**Calculated minimum direct gap and effective electron mass of crystals that contain germanium**

The following table contains calculated values of the minimum direct gap and effective electron mass for 7 crystals that contain germanium. The calculations were carried out in GPAW 26.7.0 with WC. All calculations were performed on structures previously relaxed with r2SCAN.

```
crystal    structure  minimum direct gap (eV)  electron mass (mₑ)
Ge3PbO8         C2/m                     0.39               0.159
MgGeN2         I-42d                     2.66               0.234
SiGeSn2O8       C2/m                     1.49               0.234
SiGe5N8          I-4                     2.35               0.260
HfGeO4          R-3m                     1.93               0.379
Cu2GePbS4        I-4                     0.99               0.450
ZnGe2O3         C2/m                     2.07               0.962
```

The smallest effective electron mass is obtained for Ge3PbO8, with 0.159 mₑ, and the largest for ZnGe2O3, with 0.962 mₑ. Within this table, the effective electron mass gives no clear indication of the minimum direct gap.